Computed mean nearest-neighbour distances of crystals that contain titanium

For 14 crystals that contain titanium, the following table gives the mean nearest-neighbour distances. These values come from calculations with PBE, carried out in CP2K 2026.2. While the other values are calculated, the mean atomic mass simply follows from the chemical formula of each crystal.

\begin{tabular}{lrrr}
\hline
crystal & structure & mean nearest-neighbour distance (Å) & mean atomic mass (u) \\
\hline
TiNb3 & P2/m & 2.8283 & 81.65 \\
TiSe & NiAs type & 2.6134 & 63.42 \\
Ti2RuMo & P2/m & 2.6130 & 73.19 \\
TiNbVCo9 & P4mm & 2.4962 & 60.18 \\
HfTiCo4Ge4 & Cmmm & 2.4275 & 75.26 \\
LaTiSe2N & I2\_12\_12\_1 & 2.4223 & 71.75 \\
TiGeSnC & Pmm2 & 2.2288 & 62.80 \\
ZrTiC2 & P-6m2 & 2.1209 & 40.78 \\
CdTiO3 & cubic perovskite & 2.1052 & 41.65 \\
TiTaN2 & P-6 & 2.0598 & 64.21 \\
BaTi2PbO6 & I4mm & 2.0384 & 53.63 \\
TiNbO4 & Pmn2\_1 & 1.9915 & 34.13 \\
ZrTiZn2O6 & R3 & 1.9785 & 36.58 \\
HfTiO4 & Pc & 1.9192 & 48.39 \\
\hline
\end{tabular}

The table suggests that the mean atomic mass follows the mean nearest-neighbour distance in the same direction, so that a larger mean nearest-neighbour distance generally goes along with a higher mean atomic mass. Compare TiSe with HfTiCo4Ge4: TiSe has the larger mean nearest-neighbour distance, 2.6134 Å against 2.4275 Å, while its mean atomic mass of 63.42 u is lower than the 75.26 u of HfTiCo4Ge4.